**Results for crystals of space group P6/mmm: elastic constant C12 and maximum zone-centre phonon frequency without LO shift**

Here we have 11 crystals of space group P6/mmm. Their elastic constant C12 and maximum zone-centre phonon frequency without LO shift were computed with PET-OMat-S, using UPET 0.3.1.

```
crystal   C12 (GPa)  max. phonon at Γ, no LO shift (cm⁻¹)
WB2             132                                 812.7
TiFe6Si6        157                                 476.6
ZrFe6Si6        153                                 472.6
LiCu2            83                                 344.2
LaPd2Si3         97                                 325.6
MgGa6Co6        132                                 315.2
MgCo6Sn6         79                                 268.9
YRu3Sn2         103                                 268.1
NaLaPt10        113                                 232.1
Ti               86                                 211.1
LaAg2            62                                 140.9
```

There is a clear tendency in the table for a higher maximum zone-centre phonon frequency without LO shift to come with a higher elastic constant C12. The tendency does not hold for LiCu2 compared with NaLaPt10. Although the maximum zone-centre phonon frequency without LO shift of LiCu2 is higher, at 344.2 cm⁻¹ against 232.1 cm⁻¹, its elastic constant C12 of 83 GPa is lower than the 113 GPa of NaLaPt10. The highest maximum zone-centre phonon frequency without LO shift in the table belongs to WB2 (812.7 cm⁻¹), the lowest to LaAg2 (140.9 cm⁻¹). Taking the 3 crystals that contain lanthanum on their own gives a mean maximum zone-centre phonon frequency without LO shift of 232.9 cm⁻¹, against 396.2 cm⁻¹ for the others.